Here we collect 9 crystals of space group R-3m. For each one the table gives the elastic constant C11 and bulk modulus, calculated with LDA using CP2K.

```
crystal    C11 (GPa)  bulk modulus (GPa)
GaAlN2        567.84                 257
Cs2CdS2O6     113.43                  49
As3P          156.25                  63
Ge2TeS        129.94                  66
YInN2         349.90                 185
As            165.67                  64
Ge2SeS        140.83                  72
KScTe2         71.21                  37
Si3C          264.89                 132
```

- If you compare pairs of crystals, the one with the higher elastic constant C11 mostly also has the higher bulk modulus.
- Not every pair follows this. For As3P the elastic constant C11 is 156.25 GPa and the bulk modulus is 63 GPa. For Ge2TeS they are 129.94 GPa and 66 GPa. So the higher elastic constant C11 here comes with the lower bulk modulus.
- Among these crystals, GaAlN2 has the highest bulk modulus (257 GPa) and KScTe2 the lowest (37 GPa).